Using Quantum ESPRESSO with PBEsol, we computed the entropy at 298 K and longitudinal speed of sound of 14 crystals that contain arsenic. The table gives the values. Some of these crystals exist only on paper, and calculations of this kind do not tell whether they can be made.

| crystal | entropy at 298 K (J/(K·mol of atoms)) | longitudinal speed of sound (km/s) |
|---|---|---|
| BaAgAs (P-6m2) | 44.7 | 3.78 |
| Ga2SbAs (P-4m2) | 36.1 | 4.40 |
| LaScAs2 (P4/mmm) | 36.9 | 4.93 |
| InBAs2 (P-4m2) | 29.2 | 4.97 |
| PdAs2 (Pa-3) | 30.8 | 5.06 |
| Ga4As3P (P-43m) | 31.3 | 5.15 |
| CdSiAsP (I2_12_12_1) | 30.4 | 5.16 |
| Li2MgZnAs2 (P-4m2) | 28.4 | 5.26 |
| GaAlAs2 (R3m) | 30.1 | 5.29 |
| BAsO4 (I-4) | 13.5 | 5.47 |
| LiMgAs (half-Heusler) | 26.5 | 5.70 |
| RuAs2 (Pnnm) | 27.2 | 6.21 |
| MoSiAs (P4/nmm) | 28.7 | 6.39 |
| Y2AsPO8 (I-4m2) | 17.6 | 6.91 |

At the top of the range for entropy at 298 K was BaAgAs with 44.7 J/(K·mol of atoms). At the bottom was BAsO4 with 13.5 J/(K·mol of atoms). Crystals with a higher longitudinal speed of sound mostly had a lower entropy at 298 K, though not in every case. MoSiAs and BAsO4 went against the tendency. The longitudinal speed of sound was higher for MoSiAs (6.39 km/s) than for BAsO4 (5.47 km/s), while the entropy at 298 K of MoSiAs (28.7 J/(K·mol of atoms)) was higher than that of BAsO4 (13.5 J/(K·mol of atoms)). Another case that did not fit was Ga4As3P compared with InBAs2. With 5.15 km/s, Ga4As3P had the higher longitudinal speed of sound of the two (InBAs2: 4.97 km/s). Its entropy at 298 K, however, was higher, with 31.3 J/(K·mol of atoms) for Ga4As3P and 29.2 J/(K·mol of atoms) for InBAs2.